## Volume per atom, density and maximum zone-centre phonon frequency without LO shift of crystals of three elements

We calculated volume per atom, density and maximum zone-centre phonon frequency without LO shift for 10 crystals of three elements with MACE-MPA-0, using MACE 0.3.16, and put the results in the table below. The mean atomic mass is fixed by the formula alone and isn't an output of the calculations.

```
crystal           volume per atom (Å³)  mean atomic mass (u)  density (g/cm³)  max. phonon at Γ, no LO shift (cm⁻¹)
Mg2CdSb2 (P-3m1)                  27.9                 80.91             4.81                                   223
TiNiSi4 (Amm2)                    13.0                 36.48             4.64                                   345
Sn3Se2S (P-3m1)                   26.8                 91.02             5.64                                   201
CoNiPd (P3m1)                     12.7                 74.68             9.79                                   253
MgHgS2 (R3m)                      25.1                 72.25             4.77                                   312
CoWGe (P3_112)                    13.4                105.13            13.05                                   221
AuSbTe2 (R-3m)                    28.1                143.48             8.49                                   121
Ga4BiSb3 (Pmm2)                   30.5                106.64             5.80                                   197
InAuSb2 (P3m1)                    32.9                138.83             7.02                                   164
MgTiO3 (Cm)                       10.2                 24.03             3.90                                   780
```

Maximum zone-centre phonon frequency without LO shift and mean atomic mass mostly pull in opposite directions in this table. It doesn't hold for CoWGe compared with Sn3Se2S. Its maximum zone-centre phonon frequency without LO shift is higher (221 cm⁻¹ against 201 cm⁻¹), yet its mean atomic mass, at 105.13 u, is higher than that of Sn3Se2S, at 91.02 u. MgTiO3 has the highest maximum zone-centre phonon frequency without LO shift here, 780 cm⁻¹. At the other end is AuSbTe2, with 121 cm⁻¹.